## Data for crystals of the CsCl type: density and lattice parameter a

Listed here are the density and lattice parameter a of 20 crystals of the CsCl type, each value calculated with WC in Quantum ESPRESSO.

| crystal | density (g/cm³) | a (Å) |
|---|---|---|
| CoSi | 6.89 | 2.76 |
| AlCo | 6.34 | 2.82 |
| MnNi | 7.96 | 2.87 |
| ZnCu | 8.71 | 2.91 |
| NiGe | 8.63 | 2.93 |
| CoPt | 16.02 | 2.97 |
| FeMo | 9.57 | 2.98 |
| AlIr | 13.57 | 2.99 |
| MnPt | 14.18 | 3.08 |
| TiZn | 6.32 | 3.10 |
| ZnAg | 9.42 | 3.13 |
| ZnAu | 14.18 | 3.13 |
| TiAl | 3.93 | 3.16 |
| ScRu | 7.61 | 3.17 |
| TaW | 18.21 | 3.22 |
| InPd | 10.65 | 3.26 |
| LiZr | 4.43 | 3.33 |
| YZn | 5.89 | 3.52 |
| SnTe | 7.38 | 3.81 |
| SnPb | 9.65 | 3.83 |

In this table the largest lattice parameter a belongs to SnPb, with 3.83 Å, and the smallest lattice parameter a to CoSi, with 2.76 Å. I see no clear relation between the density and the lattice parameter a in this table.

I split the table into the 3 crystals that contain cobalt and the others. The mean lattice parameter a is 2.85 Å for the first group and 3.20 Å for the second. A similar density does not mean a similar lattice parameter a here: FeMo (9.57 g/cm³) and SnPb (9.65 g/cm³) have a lattice parameter a of 2.98 Å and 3.83 Å.